Computed electron affinity, minimum direct gap and surface energy for a set of films that contain sulfur

The following table collects electron affinity, minimum direct gap and surface energy for 12 films that contain sulfur. These are calculated values, obtained with r2SCAN using GPAW.

| crystal | crystal structure | film | electron affinity (eV) | minimum direct gap (eV) | surface energy (J/m²) |
|---|---|---|---|---|---|
| CuAgS(010) | Cmcm | 13.4 Å | 4.4 | 0.9 | 0.45 |
| Ga2GeS(110) | I-42d | 11.9 Å | 4.0 | 1.2 | 0.67 |
| CdHgTeS(11-20) | P3m1 | 8.7 Å | 4.4 | 1.4 | 0.15 |
| HgS(110) | zinc blende | 4.2 Å | 4.3 | 1.5 | 0.20 |
| SnS2(001) | Fd-3m | 5.2 Å | 4.6 | 1.7 | 0.38 |
| Zn3SO2(110) | Cmc2_1 | 15.3 Å | 4.5 | 2.1 | 0.71 |
| CdHgSeS(11-20) | P3m1 | 4.2 Å | 3.9 | 2.1 | 0.24 |
| MgCdSeS(11-20) | P3m1 | 12.5 Å | 3.8 | 2.4 | 0.43 |
| Zn3Se2S(100) | Cmc2_1 | 17.6 Å | 3.6 | 2.5 | 0.39 |
| MgBeHgS3(11-20) | P3m1 | 5.8 Å | 3.5 | 2.5 | 0.35 |
| Zn2BeSeS2(010) | Imm2 | 16.7 Å | 2.9 | 3.2 | 0.58 |
| PbSO3(010) | P2_1/m | 5.4 Å | 2.6 | 3.8 | 0.34 |

Crystals with a larger minimum direct gap tend to have a smaller electron affinity. Zn3SO2(110) and Ga2GeS(110) are one example that goes against this tendency. Zn3SO2(110) has the larger minimum direct gap (2.1 eV against 1.2 eV), but its electron affinity is larger: 4.5 eV against 4.0 eV. SnS2(001) and CuAgS(010) also go against the tendency. SnS2(001) has the larger minimum direct gap of the two, 1.7 eV compared with 0.9 eV, but its electron affinity of 4.6 eV is larger than the 4.4 eV of CuAgS(010). The electron affinity of SnS2(001), 4.6 eV, is the largest in the table, while that of PbSO3(010), 2.6 eV, is the smallest.